Minimum optical phonon frequency, minimum direct gap and volume per atom of crystals that contain boron

Below are 7 crystals that contain boron. Their minimum optical phonon frequency, minimum direct gap and volume per atom come from calculations with PBE+D3 in CP2K. The mean atomic mass follows from the formula alone. It is not a result of the calculations.

\begin{tabular}{lrrrrr}
\hline
crystal & structure & mean atomic mass (u) & min. optical phonon at Γ (cm⁻¹) & minimum direct gap (eV) & volume per atom (Å³) \\
\hline
In2BP3 & I-4m2 & 55.56 & 50.1 & 0.32 & 20.5 \\
AlBSbAs & R3m & 58.62 & 78.9 & 1.24 & 21.0 \\
GaBSbAs & R3m & 69.30 & 79.9 & 0.78 & 20.9 \\
GaBPN & P-6m2 & 31.38 & 99.1 & 0.59 & 15.6 \\
AlB2AsP2 & P3m1 & 30.91 & 105.0 & 1.59 & 15.1 \\
GaBAs2 & R3m & 57.59 & 106.3 & 0.22 & 18.4 \\
B2PN & P-4m2 & 16.65 & 417.1 & 0.53 & 8.7 \\
\hline
\end{tabular}

The highest minimum optical phonon frequency belongs to B2PN, with 417.1 cm⁻¹. The lowest minimum optical phonon frequency belongs to In2BP3, with 50.1 cm⁻¹. In most cases, a higher minimum optical phonon frequency goes with a smaller volume per atom. There may be exceptions. An exception is AlBSbAs. Its minimum optical phonon frequency is higher than that of In2BP3, at 78.9 cm⁻¹ against 50.1 cm⁻¹. Its volume per atom is larger, though, at 21.0 Å³ against 20.5 Å³.